Crystals that contain arsenic: effective hole mass and minimum direct gap

The table lists 13 crystals that contain arsenic. For each one it gives the effective hole mass and minimum direct gap. All values were calculated with r2SCAN in VASP 6.6.1.

```
crystal	structure	hole mass (mₑ)	minimum direct gap (eV)
Al2InAs3	Imm2	0.232	1.627
B3As2N	Imm2	0.237	0.922
As2O3	Fdd2	1.261	4.002
Al2Ga2InAs5	R3m	0.193	0.718
Ba2Ca2BiAsS	I4mm	0.290	0.804
Al3SbAs2	I-4m2	0.241	1.597
AlIn6As7	Cm	0.069	0.370
GaAsO3	R3m	1.617	4.103
Al2GaAs3	Imm2	0.222	1.987
BeGeAs2	I-42d	0.189	1.379
Al4Ga2AsP5	Cm	0.333	1.978
AlGa2As2P	I-4m2	0.205	1.815
In3AsP2	Imm2	0.122	0.682
```

As a rule, a larger effective hole mass comes with a larger minimum direct gap. There may be exceptions. Take Ba2Ca2BiAsS and AlGa2As2P. The effective hole mass of Ba2Ca2BiAsS is larger (0.290 mₑ vs. 0.205 mₑ), but its minimum direct gap is smaller (0.804 eV vs. 1.815 eV). This goes against the trend. There is a further exception. Al3SbAs2 has a larger effective hole mass than Al2GaAs3, 0.241 mₑ against 0.222 mₑ. Its minimum direct gap, however, is smaller. The values are 1.597 eV for Al3SbAs2 and 1.987 eV for Al2GaAs3. Of all crystals in the table, GaAsO3 has the largest effective hole mass (1.617 mₑ). AlIn6As7 has the smallest effective hole mass (0.069 mₑ).